## Distance to the site's neighbours and change in volume per atom, computed for silicon-doped crystals

The table below lists distance to the site's neighbours and change in volume per atom for 8 silicon-doped crystals, all calculated with PET-MAD-S 1.6 in UPET 0.3.1.

```
crystal      crystal structure                                                             defect  mean distance to neighbours (Å)  change in volume (%)
Mo                         bcc                                         Si-doped, cell of 32 atoms                            2.719                  -1.1
Al7Cu                     C2/m                                         Si-doped, cell of 24 atoms                            2.771                  -0.7
GaCoCuAs                Pmn2_1                                         Si-doped, cell of 32 atoms                            2.505                  -0.5
Al2GaP3                   Imm2  Si-doped, −2% biaxial strain in the (100) plane, cell of 30 atoms                            2.264                  -0.4
Ga4As3P                  P-43m                                         Si-doped, cell of 32 atoms                            2.380                   0.4
Ga3In3As4P2               C222                                         Si-doped, cell of 24 atoms                            2.473                   0.5
GaP                zinc blende                                         Si-doped, cell of 32 atoms                            2.349                   0.7
Y2PCl3                  P4/mmm                                         Si-doped, cell of 24 atoms                            2.881                   1.4
```

Sorting the table by distance to the site's neighbours does not bring the changes in volume per atom into any clear order. The change in volume per atom ranges from -1.1 % for Si-doped Mo to 1.4 % for Si-doped Y2PCl3. A mean change in volume per atom of 0.5 % holds for the 5 crystals that contain phosphorus. For the remaining crystals it is -0.8 %.